### Fermi velocity and density of states near the Fermi level for crystals of two elements

Below are the Fermi velocity and density of states near the Fermi level of 12 crystals of two elements, as calculated using PBE in SIESTA. Relaxed structures from PBEsol served as the starting point for these calculations. Unlike the other columns, the mean atomic mass is fixed by the formula and not calculated.

\begin{tabular}{lrrrr}
\hline
crystal & structure & mean Fermi velocity (×10⁵ m/s) & mean atomic mass (u) & DOS within 0.2 eV of the Fermi level (states/eV per atom) \\
\hline
Ni2Pt & I4/mmm & 2.880 & 104.16 & 1.564 \\
FePd & CsCl type & 2.887 & 81.13 & 1.421 \\
TiAl & P4/nmm & 3.317 & 37.42 & 0.926 \\
Zr2Zn & I4/mmm & 3.349 & 82.61 & 1.075 \\
Fe3Rh & Fm-3m & 3.370 & 67.61 & 0.527 \\
NbN & NiAs type & 4.745 & 53.46 & 0.199 \\
CuRu3 & P-6m2 & 5.173 & 91.69 & 0.723 \\
IrMo & Pmma & 5.774 & 144.09 & 0.670 \\
NiSi2 & fluorite & 6.740 & 38.29 & 0.292 \\
NiS & rock salt & 6.871 & 45.38 & 0.660 \\
CoSi2 & fluorite & 7.442 & 38.37 & 0.344 \\
ZnCu & CsCl type & 13.698 & 64.46 & 0.240 \\
\hline
\end{tabular}

Crystals whose Fermi velocity is higher mostly show a lower density of states near the Fermi level. NiS and NbN are an exception: the Fermi velocity of NiS is higher (6.871 ×10⁵ m/s against 4.745 ×10⁵ m/s), but its density of states near the Fermi level of 0.660 states/eV per atom is higher than that of NbN (0.199 states/eV per atom).

Zr2Zn and Fe3Rh are almost level on Fermi velocity, at 3.349 ×10⁵ m/s and 3.370 ×10⁵ m/s, yet the density of states near the Fermi level is 1.075 states/eV per atom for the one and 0.527 states/eV per atom for the other. Of the crystals listed, ZnCu has the highest Fermi velocity (13.698 ×10⁵ m/s) and Ni2Pt the lowest (2.880 ×10⁵ m/s).